We calculate the density of states near the Fermi level and mean nearest-neighbour distance of 18 crystals that contain sulfur with rev-vdW-DF2, using CP2K, and collect the results below.

\begin{tabular}{lrr}
\hline
crystal & DOS within 0.2 eV of the Fermi level (states/eV per atom) & mean nearest-neighbour distance (Å) \\
\hline
TiPbSe2S2 (P3m1) & 0.274 & 2.634 \\
Zn2SeS (R-3m) & 0.211 & 2.595 \\
TaTeS (R3m) & 0.920 & 2.591 \\
MoSnSe2S2 (P3m1) & 0.302 & 2.585 \\
ReTeS (P-6m2) & 0.853 & 2.577 \\
Ge2Se3S (P3m1) & 0.253 & 2.568 \\
ZrNbSnS6 (P3m1) & 0.264 & 2.560 \\
ReWTe2S2 (P3m1) & 0.490 & 2.531 \\
VPbS2 (P6\_3/mmc) & 0.398 & 2.521 \\
NbS2 (R3m) & 0.899 & 2.489 \\
TiSnS4 (P2/m) & 0.193 & 2.481 \\
TaS2 (P6\_3/mmc) & 0.755 & 2.476 \\
TaMoSeS3 (P3m1) & 0.418 & 2.471 \\
Ti2PtSe2S4 (P-3m1) & 0.179 & 2.448 \\
Ta2PdS6 (C2/m) & 0.132 & 2.413 \\
ReWS4 (P-6m2) & 0.628 & 2.408 \\
VS2 (CdI2 type) & 0.731 & 2.349 \\
AlBCS (P3m1) & 0.289 & 1.983 \\
\hline
\end{tabular}

At 2.634 Å, the mean nearest-neighbour distance of TiPbSe2S2 is the largest in the set. AlBCS has the smallest, 1.983 Å. These results do not tie the mean nearest-neighbour distance to the density of states near the Fermi level in any consistent way.